This table brings together 15 crystals of space group Cm and their density and mean nearest-neighbour distance. The numbers come from PET-OMAD-S calculations run in UPET. The mean atomic mass is included for reference and follows from the formula alone.

| crystal | density (g/cm³) | mean atomic mass (u) | mean nearest-neighbour distance (Å) |
|---|---|---|---|
| VW2Si3 | 10.061 | 83.8 | 2.47 |
| Ta3Nb3As2P4 | 9.450 | 91.3 | 2.53 |
| HfVSiGe | 8.816 | 82.5 | 2.52 |
| Hg6Te5Se | 7.901 | 160.0 | 2.75 |
| GaAgTeSe | 7.198 | 96.0 | 2.66 |
| GaInO3 | 6.442 | 46.5 | 1.96 |
| Cd3HgTe4 | 6.335 | 131.0 | 2.81 |
| Ge3C | 5.682 | 57.5 | 2.12 |
| AlIn3Sb2As2 | 5.303 | 95.6 | 2.63 |
| MgZn3O4 | 4.988 | 35.6 | 1.97 |
| MgZn4HgSe2S4 | 4.926 | 64.4 | 2.37 |
| Zn4S3O | 4.515 | 46.7 | 2.15 |
| Al5InAs6 | 4.085 | 58.3 | 2.47 |
| InB2PN2 | 3.613 | 32.6 | 1.57 |
| Si7GeC6 | 3.409 | 24.4 | 1.84 |

On the whole, crystals with a higher mean atomic mass also have a larger mean nearest-neighbour distance, though not every pair follows this. VW2Si3 goes against this: its mean atomic mass is higher than that of HfVSiGe (83.8 u against 82.5 u), yet its mean nearest-neighbour distance is smaller (2.47 Å against 2.52 Å). Looking down the mean nearest-neighbour distance column, the largest value belongs to Cd3HgTe4 (2.81 Å) and the smallest to InB2PN2 (1.57 Å).